Work function and density of states near the Fermi level of films with (001) faces

The following values of the work function and density of states near the Fermi level refer to 17 films with (001) faces and were obtained from PBE calculations performed with GPAW. The crystal structures had been relaxed with PBEsol before these calculations were performed.

\begin{tabular}{lrrrr}
\hline
crystal & crystal structure & film & work function (eV) & DOS within 0.2 eV of the Fermi level (states/eV per atom) \\
\hline
IrO2(001) & rutile & 4.7 Å & 4.8 & 1.06 \\
PtAs2(001) & – & 11 Å, As at the surface & 4.6 & 0.42 \\
InP(001) & rock salt & 16.4 Å & 4.6 & 0.57 \\
PdGe(001) & Pnma & 12.4 Å & 4.5 & 0.39 \\
RuO2(001) & rutile & 9.3 Å & 4.4 & 0.43 \\
Al2Cu3(001) & – & 8 Å, Al at the surface & 4.3 & 0.34 \\
Ni4SiGe3(001) & – & 12 Å, Si at the surface & 4.3 & 0.42 \\
Ti3Sn(001) & Cmcm & 4.7 Å & 4.2 & 1.91 \\
NbSi2(001) & I4/mmm & 16.4 Å & 4.2 & 0.32 \\
PdSn(001) & Pnma & 12.6 Å & 4.2 & 0.46 \\
HfC(001) & – & 12 Å, Hf at the surface & 4.1 & 0.14 \\
MgAl2Cu(001) & Cmcm & 3.5 Å & 4.1 & 0.78 \\
Si2C(001) & Fd-3m & 6.1 Å & 3.8 & 0.36 \\
Ti2Si3Ge(001) & P2/c & 8.6 Å & 3.8 & 0.67 \\
Ti2N(001) & I4\_1/amd & 13.2 Å & 3.6 & 0.58 \\
ScSe(001) & rock salt & 10.8 Å & 3.2 & 0.64 \\
ScS(001) & rock salt & 7.7 Å & 2.8 & 0.46 \\
\hline
\end{tabular}

For this set of crystals, knowing the density of states near the Fermi level gives little indication of the work function. Although the density of states near the Fermi level of InP(001) (0.57 states/eV per atom) is close to that of Ti2N(001) (0.58 states/eV per atom), their work function values, 4.6 eV and 3.6 eV, are distinctly different. A mean density of states near the Fermi level of 1.05 states/eV per atom is found for the 3 entries that contain titanium, compared with 0.48 states/eV per atom for the rest of the table. The highest density of states near the Fermi level in the table belongs to Ti3Sn(001) (1.91 states/eV per atom), the lowest to HfC(001) (0.14 states/eV per atom).